# Point defects in crystals that contain silicon, calculated outward shift of the neighbours and maximum shift of a host atom

The table lists the outward shift of the neighbours and maximum shift of a host atom of 9 point defects in crystals that contain silicon, calculated with PBEsol in the unnamed code.

| crystal | crystal structure | defect | mean outward shift of neighbours (Å) | max. shift of a host atom (Å) |
|---|---|---|---|---|
| WMoSi3Ge | Amm2 | W-on-Mo antisite, cell of 36 atoms | 0.003 | 0.0 |
| Si9Ge | Cm | Ge-on-Si antisite (site 2 of 9), cell of 30 atoms | 0.035 | 0.0 |
| TaW2Si6 | C2/m | Si vacancy (next to 5 Si, 3 Ta and 2 W), cell of 26 atoms | 0.004 | 0.1 |
| Si2GeC | Cm | Ge-on-Si antisite (site 4 of 6), cell of 36 atoms | 0.047 | 0.1 |
| NiSi | P2_13 | Si vacancy, cell of 31 atoms | 0.069 | 0.1 |
| Si14SnC | P-42m | Si vacancy (site 2 of 5), cell of 31 atoms | -0.093 | 0.2 |
| Si4SnC5 | Cm | Si vacancy (site 4 of 4), cell of 29 atoms | 0.178 | 0.2 |
| Si5C | I-4m2 | C vacancy, cell of 53 atoms | -0.027 | 0.3 |
| TiMo2SiC4 | P3m1 | C vacancy (site 6 of 8), cell of 47 atoms | 0.056 | 0.5 |

In this table the outward shift of the neighbours and the maximum shift of a host atom show no clear relation. The outward shift of the neighbours ranges from -0.093 Å for the Si vacancy in Si14SnC to 0.178 Å for the Si vacancy in Si4SnC5.